The table lists the density of states at the Fermi level and volume per atom of 8 crystals of three elements, calculated with PBE in CP2K 2026.2. The mean atomic mass was obtained from the formula and is not an output of the runs.

```
crystal            DOS at the Fermi level (states/eV per atom)  mean atomic mass (u)  volume per atom (Å³)
Ba2CuTe3 (P-6)                                           1.515                 120.2                 49.46
NiPtSi (P6_3/mmc)                                        0.658                  94.0                 12.90
NbPSe4 (Cmmm)                                            0.387                  73.3                 23.96
NiPtGe2 (Pmn2_1)                                         0.343                  99.8                 15.63
HfNbN2 (Pmmn)                                            0.298                  74.9                 11.21
CoCuSi4 (R-3m)                                           0.276                  39.1                 13.85
HfTiGe2 (P2_1/m)                                         0.205                  92.9                 17.45
Al3Sb2N (P3m1)                                           0.203                  56.4                 22.93
```

The density of states at the Fermi level and the mean atomic mass tend to rise together: a higher density of states at the Fermi level usually comes with a higher mean atomic mass. The tendency does not hold for NbPSe4 and HfTiGe2. Although NbPSe4 has a higher density of states at the Fermi level (0.387 states/eV per atom against 0.205 states/eV per atom), its mean atomic mass of 73.3 u is lower than the 92.9 u of HfTiGe2. The density of states at the Fermi level is highest for Ba2CuTe3, at 1.515 states/eV per atom, and lowest for Al3Sb2N, at 0.203 states/eV per atom.